### The electron affinity, minimum direct gap and ionisation energy of films that contain aluminium

For a first look at films that contain aluminium, the table shows the electron affinity, minimum direct gap and ionisation energy of 7 of them, as calculated with PBE+D3(BJ) in GPAW. Before these calculations, the crystal structures had been relaxed with a different method, PBEsol.

| crystal | crystal structure | film | electron affinity (eV) | minimum direct gap (eV) | ionisation energy (eV) |
|---|---|---|---|---|---|
| Al2O3(0001) | R-3c | 10.8 Å | 1.7 | 4.9 | 6.55 |
| AlGa2N3(010) | Imm2 | 18.9 Å | 3.6 | 2.3 | 5.88 |
| AlGaInP3(010) | Imm2 | 4.0 Å | 3.8 | 1.7 | 5.51 |
| AlIn2P3(010) | Imm2 | 12.2 Å | 3.9 | 1.7 | 5.21 |
| AlGa2P2N(11-20) | P3m1 | 7.3 Å | 4.1 | 1.4 | 5.54 |
| AlGa2As2P(11-20) | P3m1 | 7.9 Å | 4.1 | 1.5 | 5.21 |
| Al4AsP3(010) | Cm | 5.9 Å | 5.2 | 0.3 | 5.51 |

The electron affinity runs from 1.7 eV for Al2O3(0001) up to 5.2 eV for Al4AsP3(010). As a general tendency, the electron affinity is smaller where the minimum direct gap is larger.